The maximum zone-centre phonon frequency without LO shift, minimum optical phonon frequency and volume per atom of crystals that contain oxygen

Calculated with MACE-MPA-0 in MACE 0.3.16, the maximum zone-centre phonon frequency without LO shift, minimum optical phonon frequency and volume per atom of 9 crystals that contain oxygen are set out below. Mean atomic masses are taken from the formulae and do not come from the calculations.

```
crystal	structure	max. phonon at Γ, no LO shift (cm⁻¹)	min. optical phonon at Γ (cm⁻¹)	mean atomic mass (u)	volume per atom (Å³)
SiGeSn2O8	P3m1	1046	-214	38.8	23.8
Sr3HfTi2O9	P4/mmm	804	-194	45.4	12.9
Sr2NbBiO6	I4/m	713	-113	57.3	15.4
Ba2ScTaO6	Pmm2	734	-91	59.7	14.5
Mg3GeO4	Cmmm	520	-81	26.2	10.8
La2TiVO6	P4/mmm	672	-75	47.3	12.4
TiSiO4	P-6m2	1155	-64	23.3	20.9
Sr2ScNbO6	Amm2	764	53	40.9	14.0
GdV2BiO8	I-4m2	858	75	49.7	14.6
```

Where the maximum zone-centre phonon frequency without LO shift is higher, the volume per atom is generally larger too. Sr3HfTi2O9 is an exception: its maximum zone-centre phonon frequency without LO shift is higher than that of Sr2NbBiO6 (804 cm⁻¹ against 713 cm⁻¹), yet its volume per atom is smaller (12.9 Å³ against 15.4 Å³). The volume per atom ranges from 10.8 Å³ for Mg3GeO4 to 23.8 Å³ for SiGeSn2O8. In the table of phonon frequencies, negative values denote imaginary frequencies, which indicate that the structure is not stable in this form.